I've put the maximum gap near the Fermi level and defect formation energy of 12 magnesium vacancies into the table below. The figures come from PBEsol calculations run in GPAW.

| crystal | crystal structure | defect | max. gap near the Fermi level (eV) | defect formation energy (eV) |
|---|---|---|---|---|
| Mg3CdF8 | Cmmm | Mg vacancy (site 2 of 2), cell of 23 atoms | 5.18 | 12.5 |
| MgCdSn2O6 | R3 | Mg vacancy, cell of 39 atoms | 1.77 | 9.2 |
| MgAl2O4 | Imma | Mg vacancy, cell of 27 atoms | 4.17 | 8.8 |
| MgMoH2O5 | P-1 | Mg vacancy, cell of 35 atoms | 3.04 | 8.6 |
| MgZnO2 | Cm | Mg vacancy (site 1 of 3), cell of 23 atoms | 1.91 | 8.3 |
| Mg4Si3SnN8 | P-4 | Mg vacancy (site 3 of 3), cell of 31 atoms | 2.01 | 6.0 |
| Mg2ZnCdO4 | P4/mmm | Mg vacancy, cell of 31 atoms | 0.78 | 5.7 |
| MgSiN2 | P3m1 | Mg vacancy, cell of 35 atoms | 1.06 | 5.5 |
| Mg5ZnS6 | Cmmm | Mg vacancy (site 3 of 3), cell of 23 atoms | 1.89 | 5.1 |
| MgSc2Se4 | spinel | Mg vacancy, cell of 27 atoms | 1.17 | 4.1 |
| MgZnTe2 | P3m1 | Mg vacancy, cell of 35 atoms | 1.20 | 3.4 |
| MgSe3N | – | Mg vacancy, sheet, cell of 29 atoms | 0.56 | 3.1 |

The defect formation energy ranges from 3.1 eV for the Mg vacancy in MgSe3N up to 12.5 eV for the Mg vacancy in Mg3CdF8. In most cases a larger maximum gap near the Fermi level goes with a higher defect formation energy, although there are exceptions.

The Mg vacancy in Mg4Si3SnN8 goes against this: its maximum gap near the Fermi level is larger than that of the Mg vacancy in MgCdSn2O6 (2.01 eV against 1.77 eV), yet its defect formation energy is lower (6.0 eV against 9.2 eV). The mean defect formation energy is 9.1 eV for the 3 crystals that contain cadmium and 5.9 eV for all the others.

For clarity, the defects are neutral and their energies assume atoms are exchanged with the pure elements.